Band gaps of crystals of space group R3m that contain carbon

For this exercise I calculated the band gaps of 7 crystals of space group R3m that contain carbon with SCAN, running GPAW, and collected the results in the table below. All calculations start from structures relaxed with another method, PBEsol. The mean atomic mass in the table is not a result of the calculations. It follows from the formula alone.

```
crystal,mean atomic mass (u),band gap (eV)
LiCNO,12,5.247
NaCNO,16,4.874
KCNO,20,4.802
AgCNO,37,1.961
TiSiC2,25,1.551
Si2GeC,35,0.000
SiGePbC,80,0.000
```

Crystals with a larger band gap mostly have a lower mean atomic mass. There are exceptions, such as AgCNO and TiSiC2: AgCNO has the larger band gap (1.961 eV against 1.551 eV), yet its mean atomic mass is higher (37 u against 25 u). A mean band gap of 4.221 eV holds for the 4 crystals that contain oxygen, and one of 0.517 eV for all others. Moving one element down its group gives LiCNO 5.247 eV, NaCNO 4.874 eV, KCNO 4.802 eV. The band gap decreases throughout.

Keep in mind that these calculations say nothing about whether each crystal can actually be made. Some are known only on paper.